The formation energy and density of states near the Fermi level given here for 9 crystals of two elements are results of vdW-DF-cx calculations run in SIESTA 5.4.2.

\begin{tabular}{lrrr}
\hline
crystal & structure & formation energy (eV/atom) & DOS within 0.2 eV of the Fermi level (states/eV per atom) \\
\hline
Cu2Ir & P-3m1 & 0.0760 & 0.7 \\
CoMo2 & Fmmm & 0.0378 & 0.6 \\
CuSe & rock salt & -0.0147 & 0.5 \\
CaLi2 & cubic Laves & -0.0340 & 0.9 \\
FeNi & P4/mmm & -0.0604 & 0.6 \\
Ta3Sb & Pm-3n & -0.0762 & 0.4 \\
Cu2Pt & P-3m1 & -0.0850 & 0.3 \\
YBi & rock salt & -1.0001 & 0.1 \\
IrO2 & rutile & -1.0098 & 0.5 \\
\hline
\end{tabular}

CaLi2 has the highest density of states near the Fermi level in the set, 0.9 states/eV per atom, while YBi has the lowest density of states near the Fermi level, 0.1 states/eV per atom. In general, the density of states near the Fermi level is higher where the formation energy is higher. An exception appears when CoMo2 is compared with CaLi2. With a formation energy of 0.0378 eV/atom against −0.0340 eV/atom, CoMo2 has the higher formation energy, while its density of states near the Fermi level (0.6 states/eV per atom) is lower than that of CaLi2 (0.9 states/eV per atom). A similar formation energy does not imply a similar density of states near the Fermi level: YBi and IrO2 have formation energies of −1.0001 eV/atom and −1.0098 eV/atom but densities of states near the Fermi level of 0.1 states/eV per atom and 0.5 states/eV per atom.